### A table of net spin moment per atom and density of states near the Fermi level for crystals of four elements

Consider the 13 crystals of four elements in the table below, whose net spin moment per atom and density of states near the Fermi level have been obtained from rSCAN calculations run in VASP 6.6.1. Before these calculations, the structures were relaxed with r2SCAN, a different method.

```json
[
  {"crystal": "CoNi2Ir3Si3", "structure": "P3m1", "net moment per atom (μB)": 0.25, "DOS within 0.2 eV of the Fermi level (states/eV per atom)": 0.48},
  {"crystal": "MnFeNiPt", "structure": "P4mm", "net moment per atom (μB)": 2.11, "DOS within 0.2 eV of the Fermi level (states/eV per atom)": 0.83},
  {"crystal": "ZrCr2MoN4", "structure": "P3m1", "net moment per atom (μB)": 0.71, "DOS within 0.2 eV of the Fermi level (states/eV per atom)": 0.37},
  {"crystal": "SrMnInO4", "structure": "I4mm", "net moment per atom (μB)": 0.56, "DOS within 0.2 eV of the Fermi level (states/eV per atom)": 0.20},
  {"crystal": "AlRuBi2O6", "structure": "R-3", "net moment per atom (μB)": 0.10, "DOS within 0.2 eV of the Fermi level (states/eV per atom)": 0.42},
  {"crystal": "SrCrInO4", "structure": "I4mm", "net moment per atom (μB)": 0.43, "DOS within 0.2 eV of the Fermi level (states/eV per atom)": 0.11},
  {"crystal": "RbV2SbO6", "structure": "I-42m", "net moment per atom (μB)": 0.20, "DOS within 0.2 eV of the Fermi level (states/eV per atom)": 0.36},
  {"crystal": "KRu2BiO6", "structure": "Imm2", "net moment per atom (μB)": 0.40, "DOS within 0.2 eV of the Fermi level (states/eV per atom)": 0.29},
  {"crystal": "AlIn2RuO6", "structure": "R-3", "net moment per atom (μB)": 0.10, "DOS within 0.2 eV of the Fermi level (states/eV per atom)": 0.18},
  {"crystal": "AlRuBi2O6", "structure": "R-3m", "net moment per atom (μB)": 0.10, "DOS within 0.2 eV of the Fermi level (states/eV per atom)": 0.29},
  {"crystal": "FeRuBi2O6", "structure": "R-3m", "net moment per atom (μB)": 0.60, "DOS within 0.2 eV of the Fermi level (states/eV per atom)": 0.29},
  {"crystal": "La2AlRuO6", "structure": "R-3", "net moment per atom (μB)": 0.10, "DOS within 0.2 eV of the Fermi level (states/eV per atom)": 0.43},
  {"crystal": "Ba2TaRuO6", "structure": "P4/mmm", "net moment per atom (μB)": 0.11, "DOS within 0.2 eV of the Fermi level (states/eV per atom)": 0.21}
]
```

Sorting the crystals by net spin moment per atom leaves the density of states near the Fermi level scattered, so within this table the two are not clearly related. Averaging the net spin moment per atom over the 10 crystals that contain oxygen gives 0.27 μB, compared with 1.02 μB for the rest. We should add that calculations like these do not establish that all of the crystals can be made. Some of them exist only on paper.